Table of volume per atom, minimum optical phonon frequency, bulk modulus and elastic constant C13: crystals that contain lead

For 8 crystals that contain lead, the volume per atom, minimum optical phonon frequency, bulk modulus and elastic constant C13 were calculated with PET-MAD-S 1.6, using UPET 0.3.1. The values are collected below.

```
crystal,structure,volume per atom (Å³),min. optical phonon at Γ (cm⁻¹),bulk modulus (GPa),C13 (GPa)
CdSnPbTe3,P3m1,31.81,25.9,41.7,31.83
BaPtPb,P-6m2,31.02,37.8,48.4,32.28
Pb3TeSeS,P3m1,30.39,35.1,46.8,37.42
SnPb2TeS2,P3m1,28.66,29.2,49.2,38.99
BeSn2PbAs4,I-4,27.48,43.9,48.3,41.55
Zr10AlGaPb6,P-31m,22.30,52.4,90.6,47.59
Pb2BrClF2,P4mm,21.60,35.6,44.8,34.93
Si4GePbN8,R3m,9.64,139.1,235.1,80.43
```

The volume per atom ranges from 9.64 Å³ for Si4GePbN8 up to 31.81 Å³ for CdSnPbTe3. As a tendency, the crystals with the larger volumes per atom are those with the lower elastic constants C13, with some exceptions. Compare SnPb2TeS2 and Pb2BrClF2: the volume per atom is 28.66 Å³ for SnPb2TeS2 and 21.60 Å³ for Pb2BrClF2, while the elastic constant C13 is 38.99 GPa and 34.93 GPa. So here the larger volume per atom goes with the higher elastic constant C13. Taking only the 3 crystals that contain tellurium, the mean volume per atom comes to 30.29 Å³, against 22.41 Å³ for the remaining ones.